A comparison of ionisation energy and band gap in films with (10-10) faces

For this report, 20 films with (10-10) faces were studied. Their ionisation energy and band gap, as calculated with HSE06@PBE in GPAW, are shown in the table. For the relaxation of the crystal structures, PBE was used, a different method from the one behind these values.

```
crystal	crystal structure	film	ionisation energy (eV)	band gap (eV)
BaLiBi(10-10)	P-62m	21.8 Å	2.940	0.974
GaAs(10-10)	wurtzite	10.6 Å	5.275	1.419
AlAuO2(10-10)	P6_3/mmc	12.7 Å	5.375	1.162
HgTe(10-10)	P3_221	15.1 Å	5.526	1.381
AlSb(10-10)	wurtzite	3.8 Å	5.584	2.473
SiC(10-10)	P6_3mc	5.4 Å, H-capped	5.727	4.209
ZnTe(10-10)	wurtzite	7.5 Å	5.755	2.543
GaIn5P6(10-10)	P31m	6.2 Å	5.811	1.808
CdTe(10-10)	wurtzite	4.0 Å	5.824	2.360
Cs2BrCl(10-10)	R-3m	5.9 Å	6.242	5.007
CdSe(10-10)	wurtzite	15.2 Å	6.253	1.706
MgTe(10-10)	wurtzite	8.0 Å	6.328	3.241
AlN(10-10)	wurtzite	10.9 Å	6.545	3.856
ZnS(10-10)	P6_3mc	6.7 Å	6.778	3.281
AlGa5N6(10-10)	P31m	14.4 Å	6.785	3.195
MgO(10-10)	wurtzite	5.7 Å	6.918	4.494
BN(10-10)	wurtzite	11.1 Å	7.275	5.295
ZnO(10-10)	–	14 Å, Zn at the surface	7.326	2.464
Li4Cl3F(10-10)	–	14 Å, F at the surface	8.067	6.988
LuF3(10-10)	P-3m1	10.1 Å	11.056	9.204
```

- Among these crystals, the ionisation energy is highest for LuF3(10-10) (11.056 eV) and lowest for BaLiBi(10-10) (2.940 eV).
- Crystals with a higher ionisation energy mostly have a larger band gap as well, although this is a tendency and not a strict rule.
- ZnO(10-10) and Cs2BrCl(10-10) go against this tendency. ZnO(10-10) has the higher ionisation energy of the two (7.326 eV against 6.242 eV), but its band gap (2.464 eV) is smaller than that of Cs2BrCl(10-10) (5.007 eV).
- CdSe(10-10) and SiC(10-10) also go against the tendency. Although CdSe(10-10) has a higher ionisation energy than SiC(10-10), at 6.253 eV versus 5.727 eV, the band gap of CdSe(10-10) is smaller, with 1.706 eV against 4.209 eV for SiC(10-10).
- With 6.242 eV and 6.253 eV, Cs2BrCl(10-10) and CdSe(10-10) are very close in ionisation energy. Their band gap, however, is 5.007 eV for Cs2BrCl(10-10) and 1.706 eV for CdSe(10-10).